Set: 9 point defects in crystals that contain indium. Quantities: distance to the site's neighbours and change in volume per atom. Source: PBEsol calculations in VASP.

| crystal | crystal structure | defect | mean distance to neighbours (Å) | change in volume (%) |
|---|---|---|---|---|
| GaInN2 | R3m | 25% Cd | 2.17 | 0.0 |
| Ga5InN6 | P3m1 | Hg-doped, cell of 36 atoms | 2.25 | 2.0 |
| Sc3InN4 | R-3m | 6.25% O | 2.32 | −0.1 |
| Ga6InSb7 | Imm2 | 14.3% Se | 2.56 | −0.8 |
| CuInS2 | I-42d | Sn-doped, cell of 32 atoms | 2.59 | 0.9 |
| AlInAs2 | R3m | 25% Cd | 2.63 | −0.6 |
| Ga6InSb5As2 | R3m | 5.56% Cd | 2.73 | 0.5 |
| Al2In3As5 | Imm2 | Pb-doped, cell of 30 atoms | 2.76 | 1.6 |
| In4SbAs3 | P-42m | 8.33% Se, +3% biaxial strain in the (001) plane | 2.79 | 0.6 |

The change in volume per atom spans from −0.8 % for Ga6InSb7 with 14.3% Se to 2.0 % for Hg-doped Ga5InN6. Sorting by distance to the site's neighbours does not sort the change in volume per atom in any clear way.